**Table of distance to the site's neighbours and change in volume per atom: iron-doped crystals**

This table holds distance to the site's neighbours and change in volume per atom of 11 iron-doped crystals. Each value is an HSE06 result from the unnamed code.

```
crystal     crystal structure                      defect  mean distance to neighbours (Å)  change in volume (%)
SiC               zinc blende  Fe-doped, cell of 54 atoms                           1.8898                   0.1
TiCoSi                  P-62m  Fe-doped, cell of 27 atoms                           2.5941                   0.1
Mg2AlAgS4               I-42m  Fe-doped, cell of 64 atoms                           2.3887                  -0.3
ZrNi2Si2               I4/mmm  Fe-doped, cell of 25 atoms                           2.2483                  -0.2
Al4C3                    R-3m  Fe-doped, cell of 49 atoms                           1.9180                   0.2
BN                   wurtzite  Fe-doped, cell of 72 atoms                           1.8117                   2.5
ZnHgSn2Sb4                I-4  Fe-doped, cell of 32 atoms                           2.6756                  -1.6
SrSnO3                   Imma  Fe-doped, cell of 30 atoms                           1.9599                  -2.0
SiO2                    I-42d  Fe-doped, cell of 24 atoms                           1.7526                   0.7
GeO2                   P3_121  Fe-doped, cell of 27 atoms                           1.7615                   1.6
Ga2O3                    C2/m  Fe-doped, cell of 40 atoms                           2.0314                   0.4
```

Sorting by distance to the site's neighbours brings out an inverse trend. A larger distance to the site's neighbours generally means a smaller change in volume per atom. Against the trend, Fe-doped TiCoSi has a larger distance to the site's neighbours than Fe-doped SrSnO3, 2.5941 Å against 1.9599 Å, and a change in volume per atom that is larger, 0.1 % against -2.0 %. Mean distance to the site's neighbours: 1.8763 Å for the 4 crystals that contain oxygen, 2.2180 Å for the others.